## Table of lattice parameter c, lattice parameter b and maximum atomic spin moment for crystals of space group Ccc2

Below are calculated lattice parameter c, lattice parameter b and maximum atomic spin moment for 12 crystals of space group Ccc2. Method: PBE+U, program: VASP.

```
crystal,c (Å),b (Å),max. spin moment of an atom (μB)
NiPbBO4,6.16,16.02,1.88
MnAlBO4,5.73,14.69,4.65
CaNiBO4,5.81,15.46,2.06
CaCoBO4,5.82,15.48,2.94
CaFeBO4,5.93,15.64,4.18
FeHgBO4,6.29,14.84,4.20
SrFeBO4,6.09,16.18,4.18
SrVBO4,6.17,16.24,1.91
SrCrBO4,6.37,15.71,2.98
MnGaBO4,5.82,14.98,4.65
CrCdBO4,5.76,15.73,2.92
SrNiBO4,5.94,15.98,2.06
```

SrFeBO4 and SrVBO4 have nearly the same lattice parameter b (16.18 Å and 16.24 Å) but clearly different values of maximum atomic spin moment: 4.18 μB and 1.91 μB. Lattice parameter b and maximum atomic spin moment tend to move in opposite directions here. The crystals with a larger lattice parameter b mostly show a smaller maximum atomic spin moment.

SrFeBO4 and CaNiBO4 go against this. SrFeBO4 has the larger lattice parameter b of the two (16.18 Å against 15.46 Å), yet its maximum atomic spin moment is larger: 4.18 μB against 2.06 μB. For the 3 crystals that contain nickel, the maximum atomic spin moment averages 2.00 μB. The others average 3.62 μB.